### Extinction coefficient at 589 nm, density, refractive index at 589 nm and mean nearest-neighbour distance for a set of crystals of three elements

Listed here are 8 crystals of three elements together with their extinction coefficient at 589 nm, density, refractive index at 589 nm and mean nearest-neighbour distance. The calculations used LAK as implemented in VASP.

| crystal | extinction coefficient at 589 nm | density (g/cm³) | refractive index at 589 nm | mean nearest-neighbour distance (Å) |
|---|---|---|---|---|
| MgGeP2 (I-42d) | 0.00 | 2.9 | 3.17 | 2.404 |
| Mg2PN3 (Cmc2_1) | 0.00 | 3.1 | 1.98 | 1.780 |
| YCuS2 (P-4m2) | 0.04 | 3.7 | 2.96 | 2.465 |
| CdGeP2 (I-42d) | 0.21 | 4.4 | 3.79 | 2.427 |
| CuInS2 (P-4m2) | 0.52 | 4.5 | 2.77 | 2.400 |
| SrTiO3 (cubic perovskite) | 0.00 | 5.0 | 2.47 | 2.135 |
| ZnGeO3 (R3c) | 0.00 | 6.4 | 2.03 | 1.906 |
| NiIrGe2 (Pmc2_1) | 2.62 | 10.9 | 3.44 | 2.428 |

Crystals with a larger mean nearest-neighbour distance mostly have a higher refractive index at 589 nm as well. Compare YCuS2 with CdGeP2. YCuS2 has the larger mean nearest-neighbour distance, 2.465 Å against 2.427 Å, and still its refractive index at 589 nm of 2.96 is lower than the 3.79 of CdGeP2. Of all entries, CdGeP2 has the highest refractive index at 589 nm (3.79) and Mg2PN3 the lowest (1.98). A mean refractive index at 589 nm of 3.11 holds for the 4 crystals that contain germanium, against 2.54 for the rest. The mean nearest-neighbour distance barely separates CdGeP2 (2.427 Å) from CuInS2 (2.400 Å), whereas the refractive index at 589 nm does: 3.79 against 2.77.